### Calculated substitution energy and distance to the site's neighbours of point defects in crystals that contain zirconium

The following table contains the calculated substitution energy and distance to the site's neighbours for 9 point defects in crystals that contain zirconium. All values were obtained with SevenNet-0 in SevenNet 0.13.0.

<table>
<tr><th>crystal</th><th>crystal structure</th><th>defect</th><th>substitution energy (eV)</th><th>mean distance to neighbours (Å)</th></tr>
<tr><td>Ba2SrZr2SnO9</td><td>Cmmm</td><td>F-doped, cell of 30 atoms</td><td>-0.2</td><td>2.2838</td></tr>
<tr><td>Zr3HfN4</td><td>P-6m2</td><td>C-doped, cell of 32 atoms</td><td>1.7</td><td>2.2978</td></tr>
<tr><td>Zr3TiTe8</td><td>–</td><td>Cl-doped, sheet, cell of 36 atoms</td><td>-1.3</td><td>2.6886</td></tr>
<tr><td>ZrCo2</td><td>cubic Laves</td><td>Ir-doped, cell of 24 atoms</td><td>-0.7</td><td>2.5327</td></tr>
<tr><td>Zr6CN3</td><td>R3</td><td>O-doped, cell of 40 atoms</td><td>-1.5</td><td>2.3497</td></tr>
<tr><td>Zr3TiPt4Si4</td><td>Pm</td><td>Ni-doped, cell of 24 atoms</td><td>0.6</td><td>2.7853</td></tr>
<tr><td>ZrN</td><td>I4/mmm</td><td>Hf-doped, +3% biaxial strain in the (001) plane, cell of 32 atoms</td><td>-0.2</td><td>2.2878</td></tr>
<tr><td>ZrCuSi2</td><td>P4/nmm</td><td>Ge-doped, cell of 32 atoms</td><td>0.0</td><td>2.7427</td></tr>
<tr><td>ZrO2</td><td>P2_1/c</td><td>Si-doped, cell of 24 atoms</td><td>3.7</td><td>2.0775</td></tr>
</table>

Of the crystals in the table, Ni-doped Zr3TiPt4Si4 had the largest distance to the site's neighbours (2.7853 Å) and Si-doped ZrO2 the smallest distance to the site's neighbours (2.0775 Å). The data gave no indication that the distance to the site's neighbours and the substitution energy were related.